We use GPAW 26.7.0 to calculate, with HSE06@PBE, the band gaps of 15 crystals of space group R3 that contain oxygen. The table collects the results. Before these calculations, we relax the crystal structures with PBEsol. The mean atomic mass does not come from the calculations. It follows from the formula.

```
crystal      mean atomic mass (u)  band gap (eV)
LuY3O6                       53.8           6.31
HfZn2SiO6                    43.3           5.40
HfZn2SnO6                    52.4           4.56
In3BiO6                      64.9           2.79
CsCdN3O6                     34.8           4.12
MgCdGe2O6                    37.8           4.19
LiZr2BiO6                    49.4           4.32
Y2GaInO6                     45.8           4.50
Zn3TeO6                      42.0           3.06
Al4GaBi3O12                  49.8           3.82
MgZnGe2O6                    33.1           4.81
CsCdP3O6                     39.5           4.51
HfZn2GeO6                    47.8           4.98
ZnSnBi2O6                    69.8           4.31
AlGa3O6                      33.2           5.07
```

We see no clear link between the band gap and the mean atomic mass here. In the series HfZn2SiO6 5.40 eV, HfZn2GeO6 4.98 eV, HfZn2SnO6 4.56 eV, one element moves down a group, and the band gap falls at each step.